# Change in volume per atom and distance to the site's neighbours across a set of point defects in crystals that contain aluminium

The table below lists the change in volume per atom and distance to the site's neighbours of 12 point defects in crystals that contain aluminium. All values were calculated with MACE-MPA-0 in MACE 0.3.16.

| crystal | crystal structure | defect | change in volume (%) | mean distance to neighbours (Å) |
|---|---|---|---|---|
| MnAl2O4 | spinel | Ag-doped, cell of 56 atoms | 1.00 | 2.1735 |
| Al3AsP2 | Imm2 | Ga-doped, cell of 30 atoms | 0.11 | 2.4127 |
| ScAl3O6 | P-3m1 | 8.33% Sn | 2.65 | 2.1515 |
| YAl2 | cubic Laves | Zr-doped, cell of 24 atoms | -2.12 | 3.2474 |
| AlN | wurtzite | Cd-doped, cell of 72 atoms | 1.13 | 2.1876 |
| ScAlInN3 | P3m1 | Zn-doped, cell of 24 atoms | 1.64 | 2.2314 |
| Al2SbAs | F-43m | 12.5% Si | 0.23 | 2.4687 |
| Al2AsP | R3m | Ge-doped, cell of 28 atoms | -0.20 | 2.4391 |
| Nb2AlC | P6_3/mmc | 12.5% Sn | 0.99 | 3.0345 |
| AlInP2 | R3m | S-doped, cell of 28 atoms | 0.17 | 2.5773 |
| Sc4AlInN6 | C2 | C-doped, cell of 48 atoms | 0.61 | 2.2395 |
| Al2O3 | C2/m | 12.5% Ge | 1.27 | 1.8112 |

Comparing any two crystals in the table, the one with the larger change in volume per atom will usually have the smaller distance to the site's neighbours. This is a general pattern rather than a rule without exceptions. One exception is given by Nb2AlC with 12.5% Sn and Ga-doped Al3AsP2, with values of change in volume per atom of 0.99 % and 0.11 % and values of distance to the site's neighbours of 3.0345 Å and 2.4127 Å. Here the crystal with the larger change in volume per atom, Nb2AlC with 12.5% Sn, has the larger distance to the site's neighbours. Let us look at one more case that does not follow the pattern. For Zn-doped ScAlInN3 the change in volume per atom is 1.64 % and for Ag-doped MnAl2O4 it is 1.00 %, so Zn-doped ScAlInN3 has the larger change in volume per atom. Even so, its distance to the site's neighbours of 2.2314 Å is larger than the value of 2.1735 Å for Ag-doped MnAl2O4. If we pick out the 3 crystals that contain oxygen, their mean distance to the site's neighbours comes to 2.0454 Å. The others have a mean distance to the site's neighbours of 2.5376 Å. It is instructive to compare Ag-doped MnAl2O4 with Nb2AlC with 12.5% Sn. Their change in volume per atom is almost the same (1.00 % and 0.99 %), yet the distance to the site's neighbours is 2.1735 Å for Ag-doped MnAl2O4 and 3.0345 Å for Nb2AlC with 12.5% Sn. The crystal with the largest distance to the site's neighbours is Zr-doped YAl2 (3.2474 Å), and the one with the smallest distance to the site's neighbours is Al2O3 with 12.5% Ge (1.8112 Å).